This table gives calculated maximum zone-centre phonon frequency without LO shift and minimum optical phonon frequency for 6 crystals of three elements. The calculations used PBE and were run in ABINIT. Unlike the other columns, the mean atomic mass needs no calculation. The formula gives it.

| crystal | structure | max. phonon at Γ, no LO shift (cm⁻¹) | mean atomic mass (u) | min. optical phonon at Γ (cm⁻¹) |
|---|---|---|---|---|
| YbMg2Bi2 | P-3m1 | 211.26 | 127.9 | 59.39 |
| Rb5ICl4 | P4/mmm | 153.01 | 69.6 | -29.02 |
| Ca3BiN | Pm-3m | 283.36 | 68.6 | 94.18 |
| WMo2Si6 | C222 | 408.98 | 60.5 | 166.67 |
| Ti3AlN | Pm-3m | 626.93 | 36.9 | 144.86 |
| Ca2NF | P-3m1 | 503.77 | 28.3 | -63.04 |

Crystals with a higher maximum zone-centre phonon frequency without LO shift tend to have a lower mean atomic mass. Compare YbMg2Bi2 and Rb5ICl4. The maximum zone-centre phonon frequency without LO shift is 211.26 cm⁻¹ for YbMg2Bi2 and 153.01 cm⁻¹ for Rb5ICl4, so YbMg2Bi2 has the higher maximum zone-centre phonon frequency without LO shift. Still, its mean atomic mass of 127.9 u is higher than the 69.6 u of Rb5ICl4. In the table, 3 crystals contain nitrogen. Their mean maximum zone-centre phonon frequency without LO shift is 471.35 cm⁻¹, compared with 257.75 cm⁻¹ for the rest. The table lists imaginary frequencies as negative numbers. A structure with one of them is not stable in this form.